Below are calculated values of the elastic constant C12, elastic constant C13 and Young's modulus for 9 crystals of two elements. The method throughout was RPBE, run in SIESTA 5.4.2.

| crystal | C12 (GPa) | C13 (GPa) | Young's modulus (GPa) |
|---|---|---|---|
| SiO2 (P4_12_12) | 7.43 | 2 | 77 |
| MgPb3 (P-6m2) | 26.68 | 27 | 19 |
| HgTe (wurtzite) | 36.79 | 27 | 37 |
| GaP (wurtzite) | 44.78 | 27 | 117 |
| RhW (P4/mmm) | 94.66 | 189 | 383 |
| GaN (wurtzite) | 98.26 | 67 | 234 |
| CoAg (WC type) | 109.78 | 58 | 111 |
| In2O3 (R-3c) | 115.99 | 85 | 145 |
| TiC (P6_3/mmc) | 190.03 | 85 | 206 |

On the whole, crystals with a higher elastic constant C13 also have a higher Young's modulus. The tendency is not without exceptions. Compare MgPb3 and SiO2. Although MgPb3 has the higher elastic constant C13 (27 GPa, with 2 GPa for SiO2), its Young's modulus is lower, at 19 GPa against 77 GPa.